### Change in volume per atom and substitution energy in a set of point defects in crystals that contain cadmium

Calculations with PET-OMat-S, run in UPET, provide the change in volume per atom and substitution energy of the 14 point defects in crystals that contain cadmium listed below.

```
crystal     crystal structure                                                             defect  change in volume (%)  substitution energy (eV)
CdGeAs2                 I-42d                                         Te-doped, cell of 32 atoms                  2.03                       0.1
CdS               zinc blende                                         Gd-doped, cell of 32 atoms                  1.37                      −2.5
CdHgS2                    R3m                                         As-doped, cell of 28 atoms                  1.16                       1.3
CdAs2                  I4_122                                         Cl-doped, cell of 24 atoms                  0.15                       0.1
MgCdTe2                 P-4m2                                         Ag-doped, cell of 32 atoms                 −0.17                       1.7
CdPbTe2                  R-3m                                         Sb-doped, cell of 28 atoms                 −0.20                       1.1
RbCdF3       cubic perovskite                                         Ag-doped, cell of 35 atoms                 −0.27                       3.2
LiCdPt6                P4/mmm                                         Ag-doped, cell of 32 atoms                 −0.45                       0.8
CdPt3              Cu3Au type                                         As-doped, cell of 32 atoms                 −0.49                       0.4
Ti2ZnCdO6                  R3                                         Ga-doped, cell of 40 atoms                 −0.90                      −0.2
Cd4SeS3                  Pmm2                                         Mn-doped, cell of 32 atoms                 −1.15                       0.2
Cd5Te2SeS2                R3m                                         As-doped, cell of 30 atoms                 −1.47                       1.2
Al2CdS4                spinel                                         Zn-doped, cell of 28 atoms                 −1.92                      −0.4
CsCdF3                   R-3m  Ca-doped, +3% biaxial strain in the (111) plane, cell of 40 atoms                 −2.45                      −1.2
```

In these data the substitution energy shows no consistent dependence on the change in volume per atom. Among the crystals in the table, Ag-doped RbCdF3 has the highest substitution energy, at 3.2 eV, while Gd-doped CdS has the lowest, at −2.5 eV.

Defect energies are for neutral defects, with atoms exchanged with the pure elements.